## Debye temperature, bulk modulus, minimum direct gap and density for crystals of two elements

ABINIT calculations with PBE+D3(BJ) give the Debye temperature, bulk modulus, minimum direct gap and density listed here for 6 crystals of two elements.

| crystal | elastic Debye temperature (K) | bulk modulus (GPa) | minimum direct gap (eV) | density (g/cm³) |
|---|---|---|---|---|
| InP (zinc blende) | 292.2 | 65.32 | 0.60 | 4.7 |
| ZnO (zinc blende) | 384.9 | 131.28 | 0.66 | 5.6 |
| BP (zinc blende) | 1081.1 | 170.95 | 3.43 | 3.0 |
| CsBr (CsCl type) | 137.2 | 14.95 | 4.49 | 4.4 |
| CsCl (CsCl type) | 157.1 | 16.60 | 5.25 | 3.9 |
| RbF (rock salt) | 224.1 | 27.03 | 5.65 | 3.8 |

Sorted by the Debye temperature, the crystals stand in exactly the same order as sorted by the bulk modulus. Averaged over the 3 crystals that have the zinc-blende structure, the Debye temperature is 586.1 K. The remaining crystals average 172.8 K.